### Calculated volume per atom and formation energy of crystals of space group Cmmm that contain tungsten

The following table gathers calculated volume per atom and formation energy for 6 crystals of space group Cmmm that contain tungsten. The calculations were performed in UPET at the PET-OMAD-S level. It should be borne in mind that the mean atomic mass follows from the formula rather than from the calculations.

<table>
<tr><th>crystal</th><th>mean atomic mass (u)</th><th>volume per atom (Å³)</th><th>formation energy (eV/atom)</th></tr>
<tr><td>TaW</td><td>182.39</td><td>16.532</td><td>−0.05</td></tr>
<tr><td>VW</td><td>117.39</td><td>14.387</td><td>−0.07</td></tr>
<tr><td>NbW</td><td>138.37</td><td>16.506</td><td>−0.02</td></tr>
<tr><td>TaW3Si8</td><td>79.76</td><td>13.615</td><td>−0.45</td></tr>
<tr><td>TaWGe4</td><td>109.22</td><td>15.386</td><td>−0.13</td></tr>
<tr><td>W2Si3Ge</td><td>87.43</td><td>13.765</td><td>−0.32</td></tr>
</table>

The extremes of volume per atom are found in TaW (16.532 Å³) and TaW3Si8 (13.615 Å³). In most cases, the crystal with the higher mean atomic mass of a given pair is also the one with the larger volume per atom. Compare VW with TaWGe4: the mean atomic mass is higher for VW (117.39 u, against 109.22 u), whereas the volume per atom is smaller (14.387 Å³, against 15.386 Å³).